Worked example: transverse speed of sound and formation energy of crystals that contain zinc

The transverse speed of sound and formation energy of 15 crystals that contain zinc appear in the table that follows. They come from calculations with PET-MAD-S 1.6, carried out in UPET. The mean atomic mass is not a result of the calculations. It follows directly from the chemical formula.

| crystal | structure | transverse speed of sound (km/s) | mean atomic mass (u) | formation energy (eV/atom) |
|---|---|---|---|---|
| Zn2GaPN4 | I-4 | 4.37 | 35.94 | −0.6340 |
| LiZnAlF6 | P312 | 3.55 | 23.70 | −3.3140 |
| Li4Zn4SbP3 | P-43m | 3.38 | 42.00 | −0.5771 |
| ZnAlInS4 | R3m | 2.53 | 47.92 | −0.9602 |
| MgZnSe2 | R-3m | 2.46 | 61.91 | −0.9826 |
| Zn4CdSe2S3 | R3m | 2.37 | 62.81 | −0.9026 |
| Zn4HgSe2S3 | Cm | 2.24 | 71.62 | −0.7823 |
| ZnCdSn2As4 | I-4 | 2.21 | 89.36 | −0.2214 |
| Zn8Te5Se2S | Pm | 2.17 | 84.44 | −0.6810 |
| ZnCdSeS | P3m1 | 2.05 | 72.21 | −0.8511 |
| Zn3CdTe2Se2 | Fmm2 | 2.02 | 90.21 | −0.6925 |
| ZnCu2PbSe2S2 | Fmm2 | 2.02 | 77.72 | −0.4480 |
| ZnCdSn2Sb4 | I-4 | 1.91 | 112.78 | −0.0992 |
| MgZnHgTe3 | P3m1 | 1.66 | 112.18 | −0.6122 |
| ZnCd2HgTe2Se2 | Pm | 1.60 | 112.99 | −0.5687 |

Of all the crystals listed, Zn2GaPN4 has the highest transverse speed of sound (4.37 km/s) and ZnCd2HgTe2Se2 the lowest (1.60 km/s). The mean atomic mass and the transverse speed of sound broadly move in opposite directions: the crystals with a higher mean atomic mass are, for the most part, those with a lower transverse speed of sound. Compare ZnCdSn2As4 with ZnCdSeS: ZnCdSn2As4 has the higher mean atomic mass, 89.36 u as against 72.21 u, and yet its transverse speed of sound (2.21 km/s) is higher than that of ZnCdSeS (2.05 km/s). Taking the 4 crystals that contain tellurium on their own, we find a mean transverse speed of sound of 1.86 km/s. For the remainder the mean is 2.64 km/s.